## Comparison of lattice parameter a and effective hole mass across crystals of space group P-43m that contain sulfur

The values of lattice parameter a and effective hole mass shown here for 12 crystals of space group P-43m that contain sulfur come from PBEsol calculations carried out in GPAW.

```
crystal  a (Å)  hole mass (mₑ)
NbCu3S4  5.435            0.75
VCu3S4   5.335            0.70
TaCu3S4  5.448            0.76
Cd4TeS3  5.980            0.21
Cu4SO    4.554            0.36
Be3HgS4  5.121            0.54
Li3VS4   5.925            1.84
NbAg3S4  5.932            0.70
K7NaS4   7.230            3.13
Tl4SnS4  6.341            0.41
BeHg3S4  5.616            0.87
Cd4SeS3  5.880            0.23
```

There is no clear trend linking the effective hole mass to the lattice parameter a in this set. In VCu3S4 5.335 Å, NbCu3S4 5.435 Å, TaCu3S4 5.448 Å, where only one element moves down its group of the periodic table, the lattice parameter a goes up each time.